# Calculated longitudinal speed of sound, bulk modulus, volume per atom and elastic constant C33 for crystals that contain phosphorus

The table lists 16 crystals that contain phosphorus with their longitudinal speed of sound, bulk modulus, volume per atom and elastic constant C33, calculated with MACE-MPA-0 in MACE.

| crystal | longitudinal speed of sound (km/s) | bulk modulus (GPa) | volume per atom (Å³) | C33 (GPa) |
|---|---|---|---|---|
| Th2PIO2 (P4mm) | 3.09 | 33.30 | 21.887 | 24.38 |
| Cu2PS4 (I-42m) | 4.23 | 37.77 | 19.564 | 57.02 |
| SrMgCuP2 (P3m1) | 5.15 | 53.97 | 21.416 | 114.17 |
| BPO4 (I-4) | 7.21 | 56.13 | 11.070 | 148.17 |
| Sc2AlGaP4 (P3m1) | 5.88 | 66.63 | 23.595 | 105.07 |
| In2AsP (R-3m) | 4.21 | 70.44 | 22.220 | 100.35 |
| Al3SbP2 (P3m1) | 6.27 | 78.18 | 23.231 | 143.79 |
| Ga2AsP (R-3m) | 4.90 | 82.56 | 17.812 | 115.90 |
| Al3CuP2S2 (P-4m2) | 6.74 | 83.49 | 19.863 | 105.47 |
| Al2GaB3P6 (P3m1) | 6.93 | 87.08 | 15.946 | 220.67 |
| AlB2AsP2 (P3m1) | 6.97 | 98.93 | 15.155 | 214.48 |
| Sc2PN (P4/mmm) | 8.25 | 132.01 | 15.413 | 319.09 |
| Lu2PN (P4/mmm) | 5.23 | 135.37 | 17.553 | 278.99 |
| BP (wurtzite) | 9.77 | 145.59 | 11.786 | 354.77 |
| ScZn2PN4 (I-4) | 7.15 | 150.91 | 11.567 | 225.56 |
| Zn2GaPN4 (I-4) | 7.11 | 159.46 | 10.911 | 192.58 |

A higher elastic constant C33 tends to go with a higher bulk modulus in this table. BPO4 and Al3CuP2S2 go against this tendency: BPO4 has the higher elastic constant C33 (148.17 GPa against 105.47 GPa), yet its bulk modulus, 56.13 GPa, is lower than that of Al3CuP2S2, 83.49 GPa. The highest bulk modulus belongs to Zn2GaPN4, at 159.46 GPa. The lowest belongs to Th2PIO2, at 33.30 GPa.